Calculated electron affinity, ionisation energy and minimum direct gap of films with (010) faces

Calculated values of the electron affinity, ionisation energy and minimum direct gap follow for 10 films with (010) faces. The method is r2SCAN+rVV10, and the program is the unnamed code. The crystal structures had been relaxed with r2SCAN beforehand.

\begin{tabular}{lrrrrr}
\hline
crystal & crystal structure & film & electron affinity (eV) & ionisation energy (eV) & minimum direct gap (eV) \\
\hline
AlGaO3(010) & Cc & 5.6 Å & 3.643 & 7.4 & 3.7 \\
Al2Ga2AsP3(010) & Cm & 5.9 Å & 5.003 & 5.7 & 0.7 \\
GaIn3P4(010) & Cm & 6.1 Å & 4.634 & 5.5 & 1.1 \\
ZnCd2Hg3Te3S3(010) & Cm & 13.0 Å & 4.721 & 5.5 & 0.8 \\
PbSO3(010) & P2\_1/m & 5.3 Å & 2.646 & 6.4 & 3.8 \\
Cu2GeSe3(010) & Cc & 11.9 Å & 4.616 & 4.9 & 0.3 \\
TaVO5(010) & P2\_1/m & 7.5 Å & 4.955 & 7.0 & 2.1 \\
SnPb4Te2S3(010) & I4mm & 9.3 Å & 3.589 & 4.1 & 0.5 \\
Cd2Hg3Te3Se2(010) & Cm & 9.2 Å & 4.300 & 5.5 & 1.2 \\
CdPbAsP(010) & Cc & 12.9 Å & 4.741 & 5.1 & 0.4 \\
\hline
\end{tabular}

The minimum direct gap and the ionisation energy tend to rise together. Compare GaIn3P4(010) with Al2Ga2AsP3(010): the minimum direct gap is 1.1 eV and 0.7 eV, so GaIn3P4(010) has the larger minimum direct gap. The ionisation energy of GaIn3P4(010) (5.5 eV) is nevertheless lower than that of Al2Ga2AsP3(010) (5.7 eV). The 3 crystals that contain oxygen have a mean ionisation energy of 6.9 eV. The others have a mean of 5.2 eV.